Here 9 tungsten-doped crystals are set out with their maximum gap near the Fermi level and substitution energy. None of these figures is measured: each was computed with r2SCAN in the unnamed code.

| crystal | crystal structure | defect | max. gap near the Fermi level (eV) | substitution energy (eV) |
|---|---|---|---|---|
| ZnSnP2 | I-42d | W-doped, cell of 32 atoms | 0.40 | 1.687 |
| GaP | zinc blende | W-doped, cell of 32 atoms | 0.55 | 3.108 |
| Cu2ZnSnS4 | I-42m | W-doped, cell of 40 atoms | 0.21 | 1.021 |
| ZnTe | zinc blende | W-doped, cell of 32 atoms | 1.16 | 4.795 |
| BaMoO4 | I4_1/a | W-doped, cell of 24 atoms | 4.55 | −0.683 |
| SiC | P6_3mc | W-doped, cell of 32 atoms | 1.36 | 4.649 |
| LaVO4 | P2_1/c | W-doped, cell of 24 atoms | 2.97 | 2.538 |
| CaF2 | fluorite | W-doped, cell of 24 atoms | 4.41 | 10.864 |
| ZnS | P6_3mc | W-doped, cell of 32 atoms | 1.99 | 4.747 |

Setting the maximum gap near the Fermi level against the substitution energy, we find no consistent pattern in these crystals. At one end of the range of substitution energies stands W-doped CaF2, with 10.864 eV. At the other end is W-doped BaMoO4, with −0.683 eV.

We treat the defects as neutral and quote their energies for exchange of atoms with the pure elements.